In this example, 19 crystals of four elements are compared. Their birefringence and Debye temperature were calculated with PBE, using VASP 6.6.1.

| crystal | structure | birefringence, extraordinary less ordinary index | elastic Debye temperature (K) |
|---|---|---|---|
| LaNbSi2O8 | I-4m2 | 0.0937 | 524.6 |
| YTaSi2O8 | I-4m2 | 0.0900 | 610.8 |
| AlGaB2N4 | P3m1 | 0.0328 | 896.2 |
| Sr2HfSnO6 | P4/m | 0.0048 | 502.8 |
| Zr4Co4Sb3P | P-43m | 0.0000 | 402.0 |
| KNaZn2F6 | Fm-3m | 0.0000 | 404.9 |
| Li4Zn4AsP3 | P-43m | 0.0000 | 455.7 |
| Na2LiAlF6 | Fm-3m | 0.0000 | 504.3 |
| SrCaSn2O6 | Fm-3m | 0.0000 | 540.3 |
| Cs2Ca2Br5Cl | I4/mmm | -0.0108 | 177.1 |
| LiTa2AgO6 | R3 | -0.0237 | 393.3 |
| ScAl2BiO6 | R3 | -0.0241 | 565.8 |
| YScInN3 | P3m1 | -0.0574 | 554.8 |
| LuScAl2O6 | P-3m1 | -0.0655 | 619.2 |
| TiSnPb2O6 | P4mm | -0.0970 | 268.2 |
| Ba2ZrTiO6 | P4mm | -0.1033 | 514.7 |
| Mg2ZrHfO6 | R3 | -0.1624 | 515.2 |
| Li2NbPO6 | R3 | -0.3764 | 511.6 |
| Li2NbAsO6 | R3 | -0.4153 | 441.2 |

If the Debye temperature and the birefringence of the crystals are compared, no clear pattern is found. The 4 crystals that contain aluminium have a mean Debye temperature of 646.4 K. For the others, a mean of 454.5 K is found.